**Computed distance to the site's neighbours, change in volume per atom and maximum gap near the Fermi level for a set of point defects in crystals that contain oxygen**

Using the unnamed code at the HSE06 level, we have calculated the distance to the site's neighbours, change in volume per atom and maximum gap near the Fermi level of 12 point defects in crystals that contain oxygen. The results are collected in the table below.

| crystal | crystal structure | defect | mean distance to neighbours (Å) | change in volume (%) | max. gap near the Fermi level (eV) |
|---|---|---|---|---|---|
| LiNbO3 | R3c | 12.5% Cu | 2.393 | 0.952 | 3.0 |
| MgMoO4 | C2/m | P-doped, cell of 48 atoms | 2.242 | 4.954 | 1.7 |
| AlAgO2 | P6_3/mmc | Tl-doped, cell of 32 atoms | 2.157 | 5.607 | 2.5 |
| BaZn2O3 | Immm | 10% In | 2.150 | 3.068 | 2.7 |
| Bi2TeO2 | I4/mmm | 10% Sb | 2.128 | -0.067 | 0.4 |
| Ta2O5 | Cmmm | 8.33% Bi | 2.056 | 1.102 | 3.3 |
| YGaO3 | Pnma | Zn-doped, cell of 40 atoms | 2.037 | 0.580 | 4.6 |
| SnO2 | P4_2/mnm | Ti-doped, cell of 24 atoms | 1.978 | -1.761 | 3.5 |
| TiO2 | I4_1/amd | Pd-doped, cell of 30 atoms | 1.968 | 0.367 | 3.3 |
| BaBiO3 | C2/m | 25% As | 1.869 | -6.122 | 1.6 |
| SiSn6O8 | F-43m | 16.7% Ge | 1.867 | -2.150 | 2.4 |
| In2Si2O7 | C2/m | Fe-doped, cell of 44 atoms | 1.793 | 1.101 | 2.4 |

For the crystals listed, knowledge of the change in volume per atom gives little indication of the maximum gap near the Fermi level.